This table holds calculated maximum zone-centre phonon frequency without LO shift, elastic constant C12 and mean nearest-neighbour distance for 10 crystals that contain antimony. The calculations used PET-MAD-S 1.6 and were run in UPET.

| crystal | structure | max. phonon at Γ, no LO shift (cm⁻¹) | C12 (GPa) | mean nearest-neighbour distance (Å) |
|---|---|---|---|---|
| GaPb2SbO6 | P4/mmm | 719 | 104.8 | 2.11 |
| Al3SbAs2 | P3m1 | 368 | 37.6 | 2.50 |
| Al3Sb2As | P3m1 | 355 | 35.1 | 2.57 |
| Cu2AgSbS4 | I-42m | 327 | 61.2 | 2.34 |
| AlIn2SbAs2 | P3m1 | 322 | 36.5 | 2.58 |
| In3Sb2P | I-4m2 | 275 | 22.9 | 2.71 |
| Al2SbAs | P4/mmm | 270 | 67.9 | 2.76 |
| Mg2Sb | antifluorite | 200 | 39.3 | 2.97 |
| InSb | wurtzite | 175 | 32.3 | 2.83 |
| Pb2SbI | P3m1 | 122 | 15.8 | 3.18 |

Of the crystals in the table, GaPb2SbO6 has the highest maximum zone-centre phonon frequency without LO shift, at 719 cm⁻¹, and Pb2SbI has the lowest maximum zone-centre phonon frequency without LO shift, at 122 cm⁻¹. Crystals with a larger mean nearest-neighbour distance mostly have a lower maximum zone-centre phonon frequency without LO shift. An exception to this is Al3SbAs2. Its mean nearest-neighbour distance (2.50 Å) is larger than that of Cu2AgSbS4 (2.34 Å), yet its maximum zone-centre phonon frequency without LO shift (368 cm⁻¹) is higher than the 327 cm⁻¹ of Cu2AgSbS4.